The table below gives maximum gap near the Fermi level and maximum shift of a host atom for 9 point defects in crystals that contain antimony. All values were obtained from r2SCAN calculations carried out in VASP.

| crystal | crystal structure | defect | max. gap near the Fermi level (eV) | max. shift of a host atom (Å) |
|---|---|---|---|---|
| Al12Sb2AsP9 | Cm | P-on-Al antisite (site 8 of 8), cell of 24 atoms | 0.21 | 0.14 |
| Al6SbAs5 | P3m1 | As-on-Al antisite (site 4 of 6), cell of 48 atoms | 0.22 | 0.13 |
| ScNiSb | half-Heusler | Sb interstitial, cell of 25 atoms | 0.26 | 0.22 |
| AlGa2InSb4 | R3m | Ga vacancy (site 2 of 2), cell of 31 atoms | 0.29 | 0.32 |
| Al3GaSbAs3 | R3m | As-on-Al antisite, cell of 32 atoms | 0.36 | 0.19 |
| Mg2BiSb3O12 | Cmm2 | O vacancy (site 2 of 6), cell of 35 atoms | 0.49 | 0.25 |
| InAlSb2 | P3m1 | Al-on-In antisite, cell of 36 atoms | 0.89 | 0.13 |
| Al2InSb3 | Cm | In vacancy (site 2 of 2), cell of 23 atoms | 0.92 | 0.31 |
| Al3In2Sb3As2 | Cm | Al-on-In antisite (next to 1 As and 3 Sb), cell of 30 atoms | 0.95 | 0.13 |

Of all entries, the Al-on-In antisite in Al3In2Sb3As2 shows the largest maximum gap near the Fermi level and the P-on-Al antisite in Al12Sb2AsP9 the smallest, at 0.95 eV and 0.21 eV respectively. For these crystals, knowing the maximum shift of a host atom says little about the maximum gap near the Fermi level. A mean maximum gap near the Fermi level of 0.76 eV is found for the 4 crystals that contain indium, compared with 0.31 eV for the rest.